Calculated minimum optical phonon frequency, bulk modulus, density and Young's modulus of crystals of space group Imm2

The minimum optical phonon frequency, bulk modulus, density and Young's modulus of 13 crystals of space group Imm2 were computed with PET-OMat-S. UPET 0.3.1 was used for all runs, and the table shows the results.

```
crystal      min. optical phonon at Γ (cm⁻¹)  bulk modulus (GPa)  density (g/cm³)  Young's modulus (GPa)
SiGe9                                     66                  58            4.812                  106.0
ZrHfTiN3                                 137                 248            8.863                  339.9
As3N5                                    135                  82            5.182                  157.1
Ta2Nb2VC5                                 91                 291            9.998                  433.1
Ga3SbPN                                   66                  73            5.205                   88.6
Mg2Cd3SeS4                                42                  69            4.843                   93.9
Ta5NbN6                                  150                 310           12.934                  444.3
Ga2In3As2N3                               28                  88            6.030                   84.2
NbVN2                                    301                 320            7.181                  534.8
TiAl2Cu                                  144                 103            4.536                  128.8
Si4GeSnC4                                101                 147            4.388                  226.7
Si5Ge                                    122                  83            2.823                  140.9
Mg3TeSeS                                  55                  44            3.095                   41.7
```

The minimum optical phonon frequency and the Young's modulus tend to rise together. A higher minimum optical phonon frequency usually comes with a higher Young's modulus. TiAl2Cu and Ta2Nb2VC5 go against this. TiAl2Cu has a higher minimum optical phonon frequency (144 cm⁻¹ against 91 cm⁻¹), yet its Young's modulus is lower (128.8 GPa against 433.1 GPa). The 3 crystals that contain niobium have a mean minimum optical phonon frequency of 181 cm⁻¹. The others have a mean of 90 cm⁻¹. The minimum optical phonon frequency is highest for NbVN2 (301 cm⁻¹) and lowest for Ga2In3As2N3 (28 cm⁻¹).